Calculations with PBEsol in GPAW give the mean nearest-neighbour distance and surface energy listed below for 12 films with (010) faces that contain aluminium.

```
crystal           crystal structure    film  mean nearest-neighbour distance (Å)  surface energy (J/m²)
Al2In3SbAs4(010)                 Cm   4.3 Å                                 2.51                  0.507
Al2AsP(010)                  Pmc2_1  13.6 Å                                 2.39                  0.750
Al4As3P(010)                     Cm   7.9 Å                                 2.39                  0.754
Al3Ga2(010)                    Immm  10.3 Å                                 2.80                  0.836
Al2InP3(010)                   Imm2   5.9 Å                                 2.38                  1.019
Al5Cu3Ir(010)                  Imm2   6.5 Å                                 2.52                  1.223
Al5CoNi(010)                     Cm   5.6 Å                                 2.37                  1.378
TiAl2N3(010)                   Pmmn   4.1 Å                                 2.02                  1.634
TiTaAl6(010)                   C2/m   7.6 Å                                 2.68                  2.091
Ti2AlSi3(010)                  Amm2   5.4 Å                                 2.56                  2.367
TaAl2Pt(010)                 Pmc2_1  17.0 Å                                 2.67                  2.502
AlBN2(010)                   Pmc2_1   5.0 Å                                 1.64                  2.802
```

In this set of crystals, the mean nearest-neighbour distance does not follow the surface energy in any recognizable way. For the 3 crystals that contain arsenic, the surface energy averages 0.670 J/m². The other crystals average 1.761 J/m². The surface energy is highest for AlBN2(010), at 2.802 J/m², and lowest for Al2In3SbAs4(010), at 0.507 J/m².